**Crystals that contain selenium: volume per atom and Drude plasma energy**

Calculations with PBEsol in VASP give the volume per atom and Drude plasma energy of the 10 crystals that contain selenium listed here.

```json
[
  {"crystal": "Y3SeS2", "structure": "Immm", "volume per atom (Å³)": 21.24, "Drude plasma energy (eV)": 5.8},
  {"crystal": "NiSe", "structure": "NiAs type", "volume per atom (Å³)": 14.74, "Drude plasma energy (eV)": 5.3},
  {"crystal": "BaTaSe2", "structure": "P-6m2", "volume per atom (Å³)": 26.12, "Drude plasma energy (eV)": 4.1},
  {"crystal": "SrTaSe2", "structure": "P-6m2", "volume per atom (Å³)": 25.62, "Drude plasma energy (eV)": 2.9},
  {"crystal": "ScSe", "structure": "NiAs type", "volume per atom (Å³)": 19.93, "Drude plasma energy (eV)": 3.7},
  {"crystal": "AlCu2Se2", "structure": "I4/mmm", "volume per atom (Å³)": 17.21, "Drude plasma energy (eV)": 4.3},
  {"crystal": "RuSe2", "structure": "rutile", "volume per atom (Å³)": 19.81, "Drude plasma energy (eV)": 2.7},
  {"crystal": "LaSe", "structure": "rock salt", "volume per atom (Å³)": 27.26, "Drude plasma energy (eV)": 5.6},
  {"crystal": "YSe", "structure": "Immm", "volume per atom (Å³)": 23.04, "Drude plasma energy (eV)": 6.5},
  {"crystal": "NaTiSe2", "structure": "R-3m", "volume per atom (Å³)": 20.28, "Drude plasma energy (eV)": 2.7}
]
```

Knowing the volume per atom of a crystal in this table says little about its Drude plasma energy.